**Calculated formation energy and mean nearest-neighbour distance of crystals that contain tungsten**

The following table covers 8 crystals that contain tungsten. Their formation energy and mean nearest-neighbour distance are not measured values but results of PBE calculations that I carried out with VASP.

<table>
<tr><th>crystal</th><th>formation energy (eV/atom)</th><th>mean nearest-neighbour distance (Å)</th></tr>
<tr><td>Co3W3Si2Ge (P-6)</td><td>−0.183</td><td>2.39</td></tr>
<tr><td>AlNiCuW (P4mm)</td><td>−0.122</td><td>2.54</td></tr>
<tr><td>ZrTiWN3 (P3m1)</td><td>−1.090</td><td>2.17</td></tr>
<tr><td>Nb3WSi4 (Pm)</td><td>−0.406</td><td>2.54</td></tr>
<tr><td>Zn12WMo (R-3m)</td><td>0.008</td><td>2.73</td></tr>
<tr><td>NbWMo (Fmm2)</td><td>−0.067</td><td>2.74</td></tr>
<tr><td>Ti4CrWN6 (C2/m)</td><td>−1.223</td><td>2.10</td></tr>
<tr><td>TiWO2 (P-6)</td><td>−1.372</td><td>2.04</td></tr>
</table>

At 2.74 Å, the mean nearest-neighbour distance of NbWMo is the largest in the set. The smallest mean nearest-neighbour distance belongs to TiWO2, with 2.04 Å. The table shows a general trend of higher formation energies in crystals with larger mean nearest-neighbour distances. Compared with Co3W3Si2Ge, Nb3WSi4 has a larger mean nearest-neighbour distance, 2.54 Å against 2.39 Å. Its formation energy, however, is lower: −0.406 eV/atom for Nb3WSi4 and −0.183 eV/atom for Co3W3Si2Ge.